Below are calculated values of the electron–phonon coupling constant, c-axis phonon-limited resistivity at 300 K and volume per atom for 9 crystals of space group P-6m2, obtained with PBEsol in the unnamed plane-wave code. The mean atomic mass needs no calculation, as it follows from the formula alone.

| crystal | electron–phonon coupling λ | mean atomic mass (u) | c-axis phonon-limited resistivity at 300 K (μΩ cm) | volume per atom (Å³) |
|---|---|---|---|---|
| TaWC2 | 0.55 | 97.20 | 148 | 10.764 |
| WMo3N4 | 0.62 | 65.96 | 64 | 9.864 |
| TiTa2CN2 | 0.65 | 74.97 | 54 | 10.508 |
| TaRuWC | 0.64 | 119.47 | 52 | 13.109 |
| Nb2P3 | 0.40 | 55.75 | 49 | 16.386 |
| ZrNb5N6 | 0.22 | 53.32 | 31 | 10.630 |
| ZrMoC2 | 0.31 | 52.80 | 20 | 11.167 |
| Zr3NbN4 | 0.48 | 52.83 | 14 | 11.411 |
| TaCo6Mo | 0.22 | 78.81 | 12 | 11.298 |

Taken as a group, the 3 crystals that contain tungsten average 0.60 in electron–phonon coupling constant, against 0.38 for all other entries. The electron–phonon coupling constant tends to follow the c-axis phonon-limited resistivity at 300 K, being larger for most crystals whose c-axis phonon-limited resistivity at 300 K is higher. TaWC2 and TiTa2CN2 go against this tendency: with a c-axis phonon-limited resistivity at 300 K of 148 μΩ cm, TaWC2 exceeds TiTa2CN2 (54 μΩ cm) in this respect, yet its electron–phonon coupling constant, 0.55, is smaller than that of TiTa2CN2, 0.65.